We consider 10 films with (010) faces. Their ionisation energy, minimum direct gap and electron affinity were calculated with CP2K 2026.2 at the PBE+D4 level and are listed below. The geometries entering these calculations come from an earlier relaxation with PBEsol.

| crystal | crystal structure | film | ionisation energy (eV) | minimum direct gap (eV) | electron affinity (eV) |
|---|---|---|---|---|---|
| BaGa2As2(010) | P2_1/c | 19.7 Å | 3.521 | 0.87 | 2.656 |
| LaSi(010) | Pnma | 4.0 Å | 2.489 | 0.31 | 2.315 |
| Al2In3As4N(010) | R3m | 6.0 Å | 5.023 | 0.46 | 4.576 |
| CsCNO(010) | Pnma | 9.6 Å | 5.462 | 4.51 | 1.022 |
| Cs2BrClO6(010) | Cm | 9.6 Å | 6.494 | 4.19 | 2.303 |
| AlGa3Sb4(010) | Cm | 4.3 Å | 4.865 | 1.35 | 3.805 |
| KLaC2O6(010) | Cm | 5.2 Å | 6.242 | 4.18 | 2.059 |
| Al2InAs2P(010) | Cm | 8.1 Å | 5.259 | 1.53 | 3.987 |
| Au2S3(010) | Fdd2 | 10.6 Å | 5.193 | 0.37 | 4.856 |
| Si2N2O(010) | Cmc2_1 | 11.0 Å | 6.601 | 3.25 | 3.468 |

The minimum direct gap is largest for CsCNO(010), at 4.51 eV, and smallest for LaSi(010), at 0.31 eV. As the ionisation energy increases, the minimum direct gap mostly increases too. Not every pair follows this pattern. For Si2N2O(010) the ionisation energy is 6.601 eV and for CsCNO(010) it is 5.462 eV, so Si2N2O(010) has the higher ionisation energy, yet the minimum direct gap of Si2N2O(010), 3.25 eV, is smaller than the 4.51 eV of CsCNO(010). Separating the 4 crystals that contain oxygen from the others gives mean minimum direct gaps of 4.03 eV and 0.82 eV, respectively.